## Computed volume per atom and density of crystals that contain tin

The table below lists the volume per atom and density of 18 crystals that contain tin. All values were calculated with PBEsol in GPAW.

| crystal | structure | volume per atom (Å³) | density (g/cm³) |
|---|---|---|---|
| GeSn3Pb4 | P-43m | 36.08 | 7.234 |
| SiSn7 | P-43m | 32.57 | 5.475 |
| SnBi | rock salt | 30.52 | 8.915 |
| GeSn | wurtzite | 28.44 | 5.586 |
| Si2Ge2SnPb | Cm | 26.12 | 5.587 |
| GaAu2Sn2Bi | P-4m2 | 24.23 | 10.395 |
| Si3Ge2Sn | Imm2 | 23.16 | 4.162 |
| Ge2SnPbAs2P2 | Cm | 21.27 | 6.665 |
| MgSnS2 | P4/mmm | 20.84 | 4.127 |
| GeSn2C | Pm | 19.19 | 6.966 |
| AgPd2Sn2 | P3m1 | 19.06 | 9.725 |
| TaSiSnC | Pmm2 | 16.55 | 8.525 |
| BaCaSn2O6 | P4/mmm | 13.46 | 6.300 |
| CaSnO3 | R-3 | 13.32 | 5.157 |
| TiSnH6 | Fm-3m | 13.06 | 2.743 |
| GaCu6Sn | Pmm2 | 13.03 | 9.076 |
| Hf2SiSnO8 | P-1 | 11.18 | 7.821 |
| Si2GeSnO8 | Pmmm | 9.35 | 5.555 |

The density ranges from 2.743 g/cm³ for TiSnH6 to 10.395 g/cm³ for GaAu2Sn2Bi. The density does not follow the volume per atom in any recognizable way across the crystals listed. Dividing the mean atomic mass in u by the volume per atom in Å³ and multiplying the result by 1.6605 gives the density of a crystal in g/cm³. For TiSnH6 the volume per atom is 13.06 Å³ and for GaCu6Sn it is 13.03 Å³, almost the same value, while the density amounts to 2.743 g/cm³ for the former and 9.076 g/cm³ for the latter. Calculations of this kind do not establish whether all of these crystals can be synthesized, and some of them exist only as theoretical structures.